Films with (010) faces that contain fluorine, band gap and surface energy

For 7 films with (010) faces that contain fluorine I ran r2SCAN calculations in VASP 6.6.1 to get the band gap and surface energy. The values are in the table.

\begin{tabular}{lrrrr}
\hline
crystal & crystal structure & film & band gap (eV) & surface energy (J/m²) \\
\hline
ScOF(010) & P2\_1/c & 7.7 Å & 3.15 & 2.216 \\
CaF2(010) & Pmc2\_1 & 16.7 Å & 6.46 & 0.789 \\
Na2CuF4(010) & P2\_1/c & 9.2 Å & 1.80 & 0.568 \\
LiCoF4(010) & P2\_1/c & 9.6 Å & 0.83 & 0.562 \\
Ba6NO3F2(010) & C2/m & 11.7 Å & 0.00 & 0.412 \\
NaMoO3F(010) & P2\_1/m & 7.4 Å & 3.57 & 0.411 \\
PbF2(010) & Pnma & 5.8 Å & 4.85 & 0.393 \\
\hline
\end{tabular}

The band gap runs from 0.00 eV for Ba6NO3F2(010) up to 6.46 eV for CaF2(010). In these crystals the band gap and the surface energy look unrelated.